Calculations with PBEsol in VASP 6.6.1 provide the gap between filled and empty levels, outward shift of the neighbours and maximum shift of a host atom of 8 tellurium vacancies, which are set out in the table below.

```
crystal	crystal structure	defect	gap between filled and empty levels (eV)	mean outward shift of neighbours (Å)	max. shift of a host atom (Å)
ZnTe	wurtzite	Te vacancy, cell of 35 atoms	1.438	-0.129	1.2
MgZnCd3Te5	R3m	Te vacancy (next to 3 Cd and 1 Mg), cell of 29 atoms	0.974	-0.345	0.8
ZnCd4Te5	R3m	Te vacancy (site 2 of 5), cell of 29 atoms	0.740	-0.423	0.8
InTe	–	Te vacancy, sheet, cell of 35 atoms	0.665	-0.405	0.5
ScInSb2Te6	–	Te vacancy (site 3 of 6), sheet, cell of 19 atoms	0.000	-0.039	0.4
SnPbTe2	Cmmm	Te vacancy (next to 2 Pb and 4 Sn), −1% biaxial strain in the (110) plane, cell of 31 atoms	0.000	-0.118	0.3
Sb4Te3Se3	–	Te vacancy (site 1 of 3), sheet, cell of 19 atoms	0.322	-0.090	0.3
TeSO6	R-3	Te vacancy, cell of 31 atoms	0.000	0.130	0.2
```

Of all the crystals listed, the Te vacancy in TeSO6 shows the largest outward shift of the neighbours (0.130 Å), while the smallest outward shift of the neighbours belongs to the Te vacancy in ZnCd4Te5 (−0.423 Å). On the whole, crystals with a larger maximum shift of a host atom tend to have a smaller outward shift of the neighbours, although the tendency is not without exceptions. The comparison between the Te vacancy in ZnTe and the Te vacancy in InTe does not fit this picture. The maximum shift of a host atom of the Te vacancy in ZnTe is 1.2 Å, larger than the 0.5 Å of the Te vacancy in InTe, but the outward shift of the neighbours of the Te vacancy in ZnTe is larger, at −0.129 Å compared with −0.405 Å. The 3 crystals that contain zinc have a mean outward shift of the neighbours of −0.299 Å, while the remaining ones have a mean of −0.104 Å.